Films with (110) faces: band gap, electron affinity and ionisation energy from calculation

The values in the table are the band gap, electron affinity and ionisation energy of 11 films with (110) faces, each calculated with HSE06+D3(BJ) in VASP. The structures used here had first been relaxed with PBEsol.

| crystal | crystal structure | film | band gap (eV) | electron affinity (eV) | ionisation energy (eV) |
|---|---|---|---|---|---|
| LiAsSe2(110) | C2/m | 16.3 Å | 0.47 | 4.8 | 5.320 |
| InSb(110) | zinc blende | 11.5 Å | 1.18 | 3.7 | 4.883 |
| InAs(110) | zinc blende | 12.9 Å | 1.24 | 4.0 | 5.236 |
| AlSb(110) | zinc blende | 8.7 Å | 1.32 | 4.0 | 5.301 |
| SrTe(110) | rock salt | 14.0 Å | 2.26 | 2.4 | 4.643 |
| SiC(110) | zinc blende | 12.3 Å, H-capped | 2.74 | 3.0 | 5.722 |
| GaCuSe2(110) | I-42d | 3.9 Å | 2.90 | 3.3 | 6.199 |
| SnC(110) | zinc blende | 7.1 Å, H-capped | 2.96 | 2.1 | 5.078 |
| CuI(110) | zinc blende | 8.4 Å | 3.09 | 2.5 | 5.574 |
| ZnS(110) | – | 10 Å, S at the surface | 3.66 | 3.1 | 6.735 |
| LiCl(110) | rock salt | 7.2 Å | 6.39 | 1.4 | 7.760 |

The largest band gap belonged to LiCl(110) (6.39 eV), the smallest to LiAsSe2(110) (0.47 eV). The electron affinity and the band gap tended to move in opposite directions in this table. A counterexample came from ZnS(110) and SrTe(110): with 3.1 eV the electron affinity of ZnS(110) was larger than the 2.4 eV of SrTe(110), but its band gap of 3.66 eV was larger than 2.26 eV.